This exercise uses calculated data for 10 crystals of space group P4mm that contain oxygen. The table gives effective electron mass, lattice parameter a and effective hole mass, obtained with rev-vdW-DF2 in VASP. These results do not show which crystals can actually be made. Some of the crystals are known only from calculations.

| crystal | electron mass (mₑ) | a (Å) | hole mass (mₑ) |
|---|---|---|---|
| ScSbO3 | 0.311 | 3.7607 | 0.57 |
| HfPbO3 | 0.315 | 4.1233 | 0.58 |
| ZrHf2Pb3O9 | 0.321 | 4.1304 | 0.60 |
| ZrSn2Pb3O9 | 0.361 | 4.1312 | 1.47 |
| CdPbO2 | 0.435 | 4.2629 | 1.07 |
| MgPb3O4 | 0.458 | 4.0160 | 2.01 |
| MgGe2Sn3O6 | 0.459 | 3.7906 | 1.40 |
| Mg2CdGeO4 | 0.517 | 3.8872 | 1.35 |
| ZnPb2O3 | 0.597 | 4.0065 | 0.81 |
| Mg3Sn5O8 | 0.599 | 3.9133 | 1.52 |

Look at the column for the lattice parameter a. Its largest entry, 4.2629 Å, is that of CdPbO2. Its smallest entry, 3.7607 Å, is that of ScSbO3. Now we compare the effective electron mass with the lattice parameter a. In this table, no clear relation between them can be seen. Split the table into two groups. The 6 crystals that contain lead have a mean lattice parameter a of 4.1117 Å. The others have a mean of 3.8380 Å.